Calculations with PBEsol in VASP gave the maximum zone-centre phonon frequency without LO shift, elastic constant C12 and mean nearest-neighbour distance of 11 crystals of space group P4mm shown in the table.

\begin{tabular}{lrrr}
\hline
crystal & max. phonon at Γ, no LO shift (cm⁻¹) & C12 (GPa) & mean nearest-neighbour distance (Å) \\
\hline
CsTlICl & 125 & 16.4 & 3.18 \\
ZnAlPb & 222 & 29.4 & 2.77 \\
CdCoNiGe & 249 & 127.8 & 2.50 \\
BaPd2SbP & 282 & 35.6 & 2.68 \\
KNaAl2Ge2 & 321 & 47.9 & 2.81 \\
TaAlCoCu & 325 & 153.5 & 2.50 \\
NbAlRhRu & 349 & 152.8 & 2.60 \\
Ti2TaWN2 & 592 & 187.8 & 2.14 \\
BaTaNO2 & 674 & 111.3 & 2.13 \\
LiNbO3 & 747 & 46.1 & 1.93 \\
Sr2HfTiO6 & 825 & 117.9 & 2.08 \\
\hline
\end{tabular}

Mean nearest-neighbour distance and maximum zone-centre phonon frequency without LO shift tend to move in opposite directions across the table. KNaAl2Ge2 departs from the tendency relative to CdCoNiGe: mean nearest-neighbour distance 2.81 Å against 2.50 Å, maximum zone-centre phonon frequency without LO shift 321 cm⁻¹ against 249 cm⁻¹. Its maximum zone-centre phonon frequency without LO shift is thus higher although its mean nearest-neighbour distance is larger. The 3 crystals that contain oxygen have a mean maximum zone-centre phonon frequency without LO shift of 749 cm⁻¹. For the others, the mean is 308 cm⁻¹.